For 18 crystals of space group Pnnm, densities of states near the Fermi level were calculated with PBE in GPAW, and the table gives the results. Structures come from an earlier relaxation with PBEsol. The mean atomic mass is not a calculated result but follows from the formula.

```
crystal	mean atomic mass (u)	DOS within 0.2 eV of the Fermi level (states/eV per atom)
MnS2	40	0.26
CoSb2	101	0.31
FeB4	20	0.31
CuAuSn2	124	0.32
CuAgSn2	102	0.33
CuPtSn2	124	0.35
PtGe2	113	0.35
HfMoN2	76	0.43
PtS2	86	0.43
CuSe2	74	0.48
TaS2	82	0.54
CrSb2	99	0.54
CoNiSn2	89	0.58
RhS2	56	0.73
RhTe2	119	0.74
WSb2	142	0.79
IrS2	85	0.79
Co2C	43	0.86
```

Of all entries, Co2C has the highest density of states near the Fermi level (0.86 states/eV per atom) and MnS2 the lowest (0.26 states/eV per atom). Density of states near the Fermi level and mean atomic mass show no clear relation in this table.

RhS2 and RhTe2 have nearly the same density of states near the Fermi level, 0.73 states/eV per atom and 0.74 states/eV per atom, but clearly different mean atomic masses, 56 u and 119 u. The 4 crystals that contain copper have a mean density of states near the Fermi level of 0.37 states/eV per atom, the others one of 0.55 states/eV per atom.